**Computed maximum gap near the Fermi level and maximum atomic spin moment for point defects in crystals that contain gallium**

The maximum gap near the Fermi level and maximum atomic spin moment of 15 point defects in crystals that contain gallium were computed at the PBEsol level with VASP 6.6.1. The table below gives the results.

```
crystal     crystal structure                                      defect  max. gap near the Fermi level (eV)  max. spin moment of an atom (μB)
ScGa2InO6                  R3                                    12.5% Zn                                 2.6                               0.1
Al2Ga3As5                 R3m  Al vacancy (site 1 of 2), cell of 29 atoms                                 0.2                               0.1
GaAlP2                     Cm  Al vacancy (site 3 of 3), cell of 35 atoms                                 1.3                               0.2
AlGaAsP                   R3m                As vacancy, cell of 27 atoms                                 0.9                               0.2
Ga2In2GeO8                 Cm                  Hg-doped, cell of 26 atoms                                 0.6                               0.2
GaN               zinc blende            N interstitial, cell of 33 atoms                                 1.1                               0.3
ScGaO3                    R32                Ga vacancy, cell of 39 atoms                                 3.7                               0.3
Al3GaIn2N6                 Cm  Al vacancy (site 2 of 3), cell of 35 atoms                                 1.0                               0.4
GaAl3N4                 P-43m                Al vacancy, cell of 31 atoms                                 2.5                               0.4
Al3Ga2InN6                 Cm  Al vacancy (site 1 of 3), cell of 35 atoms                                 1.4                               0.4
AlGa3O6                    Cm                Al vacancy, cell of 39 atoms                                 2.4                               0.5
AlGa2N3                    Cm  Ga vacancy (site 1 of 4), cell of 23 atoms                                 1.5                               0.5
GaInO3                    R32                                     16.7% N                                 0.6                               0.5
AlGaO3                   P2_1                                     8.33% N                                 2.4                               0.5
Ga3InN4                  P3m1                  Fe-doped, cell of 32 atoms                                 0.3                               3.7
```

Across the entries, the maximum atomic spin moment and the maximum gap near the Fermi level varied without a clear pattern between them. The maximum gap near the Fermi level was largest for the Ga vacancy in ScGaO3, with 3.7 eV, and smallest for the Al vacancy in Al2Ga3As5, with 0.2 eV. The mean maximum gap near the Fermi level was 2.0 eV for the 6 crystals that contain oxygen and 1.1 eV for all other entries.